For 12 crystals that contain germanium, the density, maximum zone-centre phonon frequency without LO shift and minimum direct gap were calculated with r2SCAN+D3(BJ), using VASP, and are given below.

| crystal | structure | density (g/cm³) | max. phonon at Γ, no LO shift (cm⁻¹) | minimum direct gap (eV) |
|---|---|---|---|---|
| GePbBr6 | P312 | 4.53 | 217.73 | 1.6 |
| MgGeAs2 | Pna2_1 | 4.21 | 304.45 | 1.4 |
| GeS2 | P4_2/nmc | 3.41 | 472.59 | 1.8 |
| GeSn2Se6 | P-31m | 5.73 | 267.26 | 1.0 |
| SiGeS4 | I4_1/a | 2.96 | 595.97 | 1.8 |
| GeI4 | P-43m | 4.26 | 248.54 | 1.3 |
| GeSeS | P2/m | 4.77 | 362.53 | 0.4 |
| GeS2 | Ibam | 2.95 | 456.52 | 2.3 |
| GeO2 | rutile | 6.19 | 885.00 | 2.4 |
| GePBr | P6_3mc | 4.38 | 360.73 | 1.2 |
| GeSiC2 | P-6m2 | 3.46 | 939.11 | 1.9 |
| GeO2 | CdI2 type | 5.34 | 622.82 | 4.0 |

Of the crystals in the table, GeO2 (CdI2 type) had the largest minimum direct gap, at 4.0 eV, and GeSeS the smallest, at 0.4 eV. The minimum direct gap tended to follow the maximum zone-centre phonon frequency without LO shift. Crystals whose maximum zone-centre phonon frequency without LO shift was higher generally showed a larger minimum direct gap. GeSeS and GePbBr6 went against this. With a maximum zone-centre phonon frequency without LO shift of 362.53 cm⁻¹, GeSeS exceeded GePbBr6, at 217.73 cm⁻¹, yet the minimum direct gap of GeSeS was 0.4 eV and thus smaller than the 1.6 eV of GePbBr6.